Here are calculated values for 10 crystals of space group C2/m, covering shear modulus and maximum zone-centre phonon frequency without LO shift, obtained with EAM using LAMMPS.

```json
[
  {"crystal": "Al7Co", "shear modulus (GPa)": 26.98, "max. phonon at Γ, no LO shift (cm⁻¹)": 368.1},
  {"crystal": "Au4Pd", "shear modulus (GPa)": 31.80, "max. phonon at Γ, no LO shift (cm⁻¹)": 143.7},
  {"crystal": "Ni2AgAu", "shear modulus (GPa)": 36.64, "max. phonon at Γ, no LO shift (cm⁻¹)": 221.4},
  {"crystal": "Al2CuAg2", "shear modulus (GPa)": 37.19, "max. phonon at Γ, no LO shift (cm⁻¹)": 271.9},
  {"crystal": "CoCuAu2", "shear modulus (GPa)": 40.33, "max. phonon at Γ, no LO shift (cm⁻¹)": 208.5},
  {"crystal": "Cu3Au2", "shear modulus (GPa)": 47.70, "max. phonon at Γ, no LO shift (cm⁻¹)": 227.3},
  {"crystal": "FeCo2Pt", "shear modulus (GPa)": 49.22, "max. phonon at Γ, no LO shift (cm⁻¹)": 284.6},
  {"crystal": "Co2Ni3Cu", "shear modulus (GPa)": 75.11, "max. phonon at Γ, no LO shift (cm⁻¹)": 312.9},
  {"crystal": "Zr4Fe3Mo5", "shear modulus (GPa)": 86.57, "max. phonon at Γ, no LO shift (cm⁻¹)": 336.0},
  {"crystal": "Re2W5", "shear modulus (GPa)": 199.10, "max. phonon at Γ, no LO shift (cm⁻¹)": 261.7}
]
```

Al7Co has the highest maximum zone-centre phonon frequency without LO shift in the table at 368.1 cm⁻¹, while Au4Pd has the lowest at 143.7 cm⁻¹. The maximum zone-centre phonon frequency without LO shift does not follow the shear modulus in any clear way in this set. Averaged over the 4 entries that contain gold, the maximum zone-centre phonon frequency without LO shift is 200.2 cm⁻¹, while the remaining crystals average 305.9 cm⁻¹.